Calculated density, volume per atom and formation energy of crystals of three elements

Here is what I got for 15 crystals of three elements. The table lists their density, volume per atom and formation energy, all calculated with PBEsol in the unnamed plane-wave code.

```
crystal,density (g/cm³),volume per atom (Å³),formation energy (eV/atom)
Pb4Se3S (Pmmm),8.213,27.7,-0.540
SnPb3O (Pm-3m),10.052,25.0,-0.325
Ge5Sn3Sb4 (P2),7.021,23.8,0.127
TiSi3O8 (P-6m2),1.924,18.7,-2.865
Pd2SiGe (Pm),8.579,15.2,-0.565
InCu2Ag (F-43m),9.592,15.1,0.070
Al2Cu3Ag3 (R-3m),8.336,14.1,-0.075
CoAuSi2 (Pmn2_1),9.378,13.8,-0.218
TiCoCu2 (P4mm),8.026,12.1,-0.121
Mg3BeC2 (Pn-3m),2.497,11.7,0.358
CoRuSi2 (P4/mmm),7.864,11.4,-0.597
Fe6Co5Ni (Cmmm),8.669,11.0,-0.003
HfCoB2 (I-4m2),10.526,10.2,-0.504
HfV2N3 (P-3m1),9.445,9.4,-1.335
LiCo2O4 (Imma),5.006,8.9,-1.206
```

In this set, the volume per atom and the formation energy don't seem to be connected in any obvious way. The 3 crystals that contain oxygen have a mean formation energy of −1.465 eV/atom, the others one of −0.284 eV/atom.